## Table of work function and density of states near the Fermi level for films with (001) faces

Here we compare 10 films with (001) faces. For each one the table gives the work function and density of states near the Fermi level. The values come from PBE calculations in GPAW. PBEsol provides the relaxed structures. The calculations here start from them.

| crystal | crystal structure | film | work function (eV) | DOS within 0.2 eV of the Fermi level (states/eV per atom) |
|---|---|---|---|---|
| CoPt(001) | – | 9 Å, Pt at the surface | 5.31 | 1.22 |
| AlGa2As3(001) | – | 8 Å, Ga at the surface | 4.76 | 0.44 |
| RhGe(001) | Pnma | 16.1 Å | 4.54 | 0.42 |
| TiSi2(001) | Cmcm | 8.9 Å | 4.47 | 0.34 |
| WSi2(001) | I4/mmm | 11.7 Å | 4.45 | 0.49 |
| NbWSi4(001) | I4_1/amd | 16.0 Å | 4.26 | 0.36 |
| Ti3Sn(001) | Cmcm | 9.4 Å | 4.26 | 1.36 |
| TiSi(001) | Pnma | 9.9 Å | 4.08 | 0.84 |
| Ta2WSi6(001) | C222 | 13.1 Å | 4.01 | 0.59 |
| In(001) | I4/mmm | 18.0 Å | 3.96 | 0.49 |

In this table the density of states near the Fermi level and the work function show no clear relation.